### Crystals of four elements: band gap, effective electron mass and effective hole mass

Here we give the band gap, effective electron mass and effective hole mass of 12 crystals of four elements. The values come from LDA+U calculations in SIESTA. The crystal structures were relaxed beforehand with PBEsol. The mean atomic mass is not a calculated result. It follows from the formula.

| crystal | band gap (eV) | electron mass (mₑ) | hole mass (mₑ) | mean atomic mass (u) |
|---|---|---|---|---|
| VMnCuO4 (Cmcm) | 1.084 | 3.2 | 1.985 | 33.35 |
| KAuRe2O8 (I-4) | 1.342 | 0.6 | 3.930 | 61.37 |
| Cu8SeSO2 (F-43m) | 1.499 | 0.5 | 0.510 | 54.28 |
| Sr3VMnO8 (R3m) | 1.689 | 1.7 | 3.182 | 38.21 |
| Ba3VMnO8 (R3m) | 1.751 | 1.8 | 3.457 | 49.68 |
| TiSnPb2O6 (Pmm2) | 1.931 | 0.5 | 0.584 | 67.70 |
| TlNiAgF4 (I4mm) | 2.073 | 0.7 | 1.331 | 63.85 |
| ZrTiPb2O6 (P4/mcc) | 2.110 | 0.3 | 0.480 | 64.95 |
| Li2TaAsO6 (R-3) | 2.644 | 0.7 | 2.198 | 36.57 |
| Li2TaSbO6 (R-3) | 2.842 | 0.6 | 1.944 | 41.26 |
| Mg2TiSnO6 (R3) | 3.228 | 0.6 | 1.792 | 31.12 |
| Mg4ZrSnO8 (P2/m) | 3.402 | 0.4 | 1.450 | 31.08 |

The table shows a trend. When the effective hole mass is larger, the effective electron mass is mostly larger too. VMnCuO4 and KAuRe2O8 are a counterexample. With 3.930 mₑ against 1.985 mₑ, KAuRe2O8 has the larger effective hole mass. But its effective electron mass is smaller: 0.6 mₑ, against 3.2 mₑ for VMnCuO4. Compare Li2TaSbO6 with TlNiAgF4 as well. Their effective hole masses are 1.944 mₑ and 1.331 mₑ, so the effective hole mass of Li2TaSbO6 is larger. Their effective electron masses are 0.6 mₑ and 0.7 mₑ. The effective electron mass of Li2TaSbO6 is thus smaller, which again goes against the trend.

A calculated result does not mean the crystal can be made. Some of the crystals here are known only on paper.